Calculations with PBEsol, performed in ABINIT, provide the lattice parameter a, density and formation energy of the 14 crystals of space group R32 that contain oxygen shown below. The chemical formula fixes the mean atomic mass, so this quantity requires no calculation.

```
crystal    mean atomic mass (u)   a (Å)  density (g/cm³)  formation energy (eV/atom)
LiTa2AgO6                 57.27  5.3387              8.4                     -2.3897
YInO3                     50.34  5.6094              6.1                     -2.5789
GaInO3                    46.51  5.2808              6.9                     -1.7263
ScInO3                    41.55  5.4001              5.7                     -2.5893
YGaO3                     41.33  5.3938              5.7                     -2.6514
AlInO3                    37.96  5.1892              6.0                     -2.2776
LaYAl2O6                  37.78  5.3037              6.0                     -3.4015
YScO3                     36.37  5.5460              4.7                     -3.5877
YAlO3                     32.78  5.3323              4.8                     -3.2005
ScGaO3                    32.54  5.1430              5.1                     -2.7306
YAl2GaO6                  30.86  5.1079              5.3                     -2.8512
MgGeO3                    28.99  5.0130              5.0                     -2.1610
AlGaO3                    28.94  4.8874              5.3                     -2.5130
MgTiO3                    24.03  5.0826              3.9                     -2.9939
```

Of the crystals listed, YInO3 has the largest lattice parameter a, at 5.6094 Å, and AlGaO3 has the smallest, at 4.8874 Å. Across the table, the lattice parameter a is usually larger where the mean atomic mass is higher. Against this tendency, the lattice parameter a of GaInO3 is smaller than that of YScO3, 5.2808 Å as opposed to 5.5460 Å, even though GaInO3 has the higher mean atomic mass of the two (46.51 u as opposed to 36.37 u). For the series YAlO3 5.3323 Å, YGaO3 5.3938 Å, YInO3 5.6094 Å, whose members differ only in one element taken from successive periods of the same group, the lattice parameter a increases at every step.